Reading a table of bulk modulus, elastic constant C33 and minimum direct gap for crystals of three elements

Here we look at 11 crystals of three elements. For each one, the bulk modulus, elastic constant C33 and minimum direct gap were computed with r2SCAN, using the unnamed code, and the results are collected in the table.

```
crystal           bulk modulus (GPa)  C33 (GPa)  minimum direct gap (eV)
CuBiO2 (R-3m)                    109      205.7                     1.54
AgGaS2 (P3m1)                     82      183.6                     1.52
InAlN2 (P4/mmm)                  221      347.9                     3.02
SnSiO4 (P-42_1m)                 245      594.1                     2.91
CdTiO3 (R3c)                     150      179.3                     3.08
HgZnTe2 (R3m)                     44       81.2                     0.37
AlGa3P4 (P-4m2)                   89      140.6                     1.91
BaSnO2 (P4mm)                     49       35.0                     1.67
ScAgS2 (P3m1)                     74      124.0                     2.29
ZrZnN2 (P3m1)                    193      362.3                     3.10
GaIn5As6 (P31m)                   60      121.5                     0.19
```

The largest minimum direct gap belongs to ZrZnN2 (3.10 eV), the smallest to GaIn5As6 (0.19 eV). A crystal with a higher bulk modulus will, more often than not, also have a larger minimum direct gap. The trend breaks for CuBiO2 and ScAgS2: CuBiO2 has a higher bulk modulus (109 GPa, against 74 GPa for ScAgS2), but the minimum direct gap of CuBiO2 is smaller, at 1.54 eV against 2.29 eV. We can also point to AgGaS2 and BaSnO2 as an exception. The values of bulk modulus are 82 GPa and 49 GPa, so AgGaS2 has the higher bulk modulus. Its minimum direct gap, though, is smaller than that of BaSnO2, with 1.52 eV against 1.67 eV. Averaged over the 3 crystals that contain gallium, the minimum direct gap is 1.21 eV, compared with 2.25 eV for the remaining crystals.